For 10 oxygen interstitials, the table lists gap between filled and empty levels and maximum shift of a host atom. These are calculated values, obtained with PBE in VASP.

```
crystal	crystal structure	defect	gap between filled and empty levels (eV)	max. shift of a host atom (Å)
GeSe2	I-42d	O interstitial, cell of 25 atoms	1.48	0.7
InP	wurtzite	O interstitial, cell of 37 atoms	0.54	0.6
Si5Ge6Sn	Pm	O interstitial, cell of 25 atoms	0.03	0.5
Mg6SbAs3	Cm	O interstitial, cell of 31 atoms	0.59	1.8
YTaO4	P2/c	O interstitial, cell of 25 atoms	3.86	0.9
Si4Sn	Cm	O interstitial, cell of 31 atoms	0.55	0.4
NaLiSiH6	F-43m	O interstitial, cell of 37 atoms	1.82	1.4
Sr2Li2Mg2O5	P-3m1	O interstitial, cell of 34 atoms	3.04	0.7
Al5Ga3As8	P3m1	O interstitial, cell of 49 atoms	0.87	0.6
MnS	I-4m2	O interstitial, cell of 33 atoms	0.22	0.3
```

The table suggests that the gap between filled and empty levels tends to be larger in crystals whose maximum shift of a host atom is larger, at least as a rule. The O interstitial in Mg6SbAs3 goes against this: its maximum shift of a host atom is larger than that of the O interstitial in Sr2Li2Mg2O5 (1.8 Å against 0.7 Å), yet its gap between filled and empty levels is smaller (0.59 eV against 3.04 eV). Of all the crystals here, the O interstitial in Mg6SbAs3 has the largest maximum shift of a host atom (1.8 Å) and the O interstitial in MnS the smallest (0.3 Å).